Table of distance to the site's neighbours and change in volume per atom for point defects in crystals that contain silicon

Each row of the table corresponds to one of 10 point defects in crystals that contain silicon and gives its distance to the site's neighbours and change in volume per atom. The values were calculated with PBE using GPAW 26.7.0.

| crystal | crystal structure | defect | mean distance to neighbours (Å) | change in volume (%) |
|---|---|---|---|---|
| PtSi | Pnma | 25% Sb | 2.8558 | 10.301 |
| Si5Ge3 | Cm | 16.7% Bi | 2.6969 | 4.386 |
| Si5Ge6Sn | P-4m2 | 20% Al | 2.5279 | 1.806 |
| Si5Ge7 | P3m1 | 3.57% As | 2.5031 | 0.314 |
| SiGe5 | R3 | Ga-doped, cell of 24 atoms | 2.4779 | 0.536 |
| Si3Ge | Fmm2 | 16.7% P | 2.3786 | -1.359 |
| SiGe | Cm | B-doped, cell of 30 atoms | 2.1018 | -3.120 |
| Si6GeSn | P-42m | B-doped, cell of 32 atoms | 2.0905 | -3.392 |
| Si2GeC | P3m1 | 25% B | 2.0421 | 1.552 |
| SiGeSn2O8 | Pm | 12.5% Al | 1.9436 | -1.565 |

Among the crystals listed, the largest change in volume per atom belongs to PtSi with 25% Sb (10.301 %) and the smallest change in volume per atom to B-doped Si6GeSn (-3.392 %). In general, the change in volume per atom follows the distance to the site's neighbours: where the distance to the site's neighbours is larger, the change in volume per atom is usually larger too. Set against Si2GeC with 25% B, Si3Ge with 16.7% P breaks the pattern: with 2.3786 Å its distance to the site's neighbours is larger than the 2.0421 Å of Si2GeC with 25% B, but with -1.359 % its change in volume per atom is smaller than the 1.552 % of Si2GeC with 25% B.